For 19 crystals that contain fluorine, the table gives the effective electron mass, formation energy and volume per atom as obtained from PBE calculations carried out with GPAW.

```
crystal             structure  electron mass (mₑ)  formation energy (eV/atom)  volume per atom (Å³)
GaCuAsF            I2_12_12_1                0.15                      -0.703                 21.53
CdF2                 fluorite                0.38                      -2.162                 13.66
CsNaF2                   R-3m                0.44                      -2.551                 20.11
MgZnF4               I4_1/amd                0.46                      -2.750                 10.64
CsAgF2                   R-3m                0.47                      -1.719                 20.89
Mn3ZnF8                  P2/m                0.49                      -2.277                 13.33
CsAuF2                   R-3m                0.53                      -1.345                 20.98
LiZnF3                   Pnma                0.54                      -2.518                 10.77
Cs2ZrZn3F12              R-3m                0.54                      -2.845                 17.83
RbNa3F4                  Imma                0.56                      -2.552                 16.88
CaCdF4                   Pmmn                0.56                      -3.033                 13.82
CsNaGeF6                F-43m                0.67                      -2.679                 17.94
PbF2                 fluorite                0.68                      -2.355                 17.93
KScHg2F8                   Cm                0.84                      -2.452                 22.01
CaCuF3                   P2/m                1.00                      -2.642                 18.12
HfNF                      P-1                1.07                      -2.409                 13.83
KNaBr2F8                 I422                1.23                      -1.627                 17.16
Ca3PbF8                  Cmmm                1.25                      -3.502                 14.96
KNiF3        cubic perovskite                2.21                      -2.189                 13.37
```

The effective electron mass ranges from 0.15 mₑ for GaCuAsF to 2.21 mₑ for KNiF3. The formation energy does not follow the effective electron mass in any recognisable way here. With 1.23 mₑ and 1.25 mₑ, KNaBr2F8 and Ca3PbF8 are close in effective electron mass, yet their formation energy is -1.627 eV/atom and -3.502 eV/atom respectively. Averaged over the 3 crystals that contain potassium, the effective electron mass is 1.43 mₑ. For the remaining crystals the mean is 0.61 mₑ.